Computed values of c-axis lattice thermal conductivity at 300 K, band gap and density for crystals of space group P3m1 that contain selenium

Calculations with PBEsol in the unnamed code were carried out for 10 crystals of space group P3m1 that contain selenium, and the resulting c-axis lattice thermal conductivity at 300 K, band gap and density are tabulated below. It is known that PBEsol usually gives band gaps smaller than those measured.

| crystal | c-axis lattice thermal conductivity at 300 K (W/(m K)) | band gap (eV) | density (g/cm³) |
|---|---|---|---|
| Zn3Se2S | 11 | 1.3 | 5.0 |
| MgZn3SeS3 | 9 | 1.6 | 3.9 |
| MgZn5Se2S4 | 8 | 1.6 | 4.2 |
| ZnCd2Se3 | 5 | 0.6 | 5.6 |
| Cd3Se2S | 5 | 0.6 | 5.4 |
| ZnCd5Se6 | 5 | 0.5 | 5.6 |
| ZnCd3Se4 | 4 | 0.6 | 5.6 |
| MgCd2Se3 | 4 | 0.9 | 4.9 |
| Hg3Se2S | 1 | 0.0 | 7.9 |
| Hg6Te3Se2S | 0 | 0.0 | 7.9 |

For Zn3Se2S 5.0 g/cm³, Cd3Se2S 5.4 g/cm³, Hg3Se2S 7.9 g/cm³, the density is seen to rise with each step down the group of the element that is varied. A tendency can be seen in the table: where the density is higher, the band gap is usually smaller. Exceptions do occur. For Zn3Se2S, a density of 5.0 g/cm³ is found together with a band gap of 1.3 eV, and for MgCd2Se3, a density of 4.9 g/cm³ together with a band gap of 0.9 eV. Thus Zn3Se2S has the higher density, but its band gap is larger.